**Crystals of three elements: maximum atomic spin moments**

The following table collects the calculated maximum atomic spin moments of 7 crystals of three elements. The calculations were carried out in FLEUR at the PBEsol level. The mean atomic mass given in the table is not a result of the calculations but follows directly from the chemical formula.

| crystal | structure | mean atomic mass (u) | max. spin moment of an atom (μB) |
|---|---|---|---|
| AlMo4S8 | F-43m | 51 | 0.09 |
| TlCo2S2 | I4/mmm | 77 | 0.70 |
| NiWO4 | P2/c | 51 | 1.54 |
| FeNiSi | Cmcm | 48 | 1.59 |
| CoNiPt2 | I4/mmm | 127 | 1.92 |
| FeCuPt2 | Pmmm | 127 | 3.16 |
| MnCdBi2 | P4/nmm | 146 | 3.60 |

A higher mean atomic mass goes, as a rule, with a larger maximum atomic spin moment. A counterexample is provided by TlCo2S2 and FeNiSi. The mean atomic mass is 77 u for TlCo2S2 and 48 u for FeNiSi, so that of TlCo2S2 is higher. The maximum atomic spin moment is 0.70 μB for TlCo2S2 and 1.59 μB for FeNiSi, so that of TlCo2S2 is smaller. The maximum atomic spin moment ranges from 0.09 μB for AlMo4S8 to 3.60 μB for MnCdBi2.